Computed values of the minimum direct gaps are given for 16 crystals of three elements. We used PBE within SIESTA. We used structures relaxed previously with rev-vdW-DF2. The mean atomic mass follows from the composition. It is not an output of the calculations.

\begin{tabular}{lrr}
\hline
crystal & minimum direct gap (eV) & mean atomic mass (u) \\
\hline
Ge2PBr (Pmn2\_1) & 1.16 & 64.03 \\
ZnPbO2 (P4/nmm) & 1.07 & 76.14 \\
Ge2Bi2Te5 (R3m) & 0.35 & 133.47 \\
WMoS4 (P-3m1) & 1.52 & 68.01 \\
HgSnS2 (R3m) & 1.05 & 95.86 \\
InB7N8 (Amm2) & 1.00 & 18.91 \\
Ge2IN (Pmn2\_1) & 0.95 & 71.54 \\
TiPtS4 (P2/m) & 0.51 & 61.86 \\
GePb7O8 (Cm) & 1.10 & 103.19 \\
Sc2Ge2S5 (P-3m1) & 0.93 & 43.94 \\
MgPbI4 (R-3m) & 1.87 & 123.18 \\
AlB5N6 (Amm2) & 2.96 & 13.76 \\
Ge2SeS (P2\_1/m) & 1.06 & 64.07 \\
AlB2N3 (Fmm2) & 2.39 & 15.10 \\
SrMgI4 (R-3m) & 2.19 & 103.25 \\
MgHgS2 (R3m) & 0.76 & 72.25 \\
\hline
\end{tabular}

Among these crystals, the minimum direct gap is largest for AlB5N6 (2.96 eV). It is smallest for Ge2Bi2Te5 (0.35 eV). Knowing the minimum direct gap of a crystal here does not indicate its mean atomic mass in any clear way. The mean minimum direct gap is 2.12 eV over the 3 crystals that contain boron. It is 1.12 eV over the remaining crystals.